## Table of band gaps for crystals that contain lead

Values of band gaps for 10 crystals that contain lead are given below. They were computed with VASP 6.6.1 using r2SCAN. Structure relaxation was carried out with LDA prior to the calculations reported here. Mean atomic masses are obtained from the formulas and are independent of the calculations.

| crystal | band gap (eV) | mean atomic mass (u) |
|---|---|---|
| RhPb (P6/mmm) | 0.0 | 155.06 |
| TaPbSe2 (P-6m2) | 0.0 | 136.52 |
| GeSn5Pb4 (Imm2) | 0.0 | 149.50 |
| LiAlPbAs2 (Pmmm) | 0.0 | 78.19 |
| Pb5SeS4 (I4/mmm) | 0.4 | 124.32 |
| MgZn4PbS6 (R3m) | 0.9 | 57.12 |
| ZnPb2SeS2 (Cm) | 1.0 | 103.81 |
| Mg2PbO4 (spinel) | 1.2 | 45.69 |
| ZrTiPb2S2O4 (I4mm) | 1.6 | 68.16 |
| LaNbPb2O6 (Pmm2) | 2.1 | 74.22 |

Mean band gap: 1.6 eV for the 3 crystals that contain oxygen, 0.3 eV for the rest. Band gap and mean atomic mass tend to move in opposite directions across the table. One exception: band gap is 0.4 eV for Pb5SeS4 and 0.0 eV for LiAlPbAs2, while mean atomic mass is 124.32 u for Pb5SeS4 and 78.19 u for LiAlPbAs2, so the mean atomic mass of Pb5SeS4 is higher despite its larger band gap.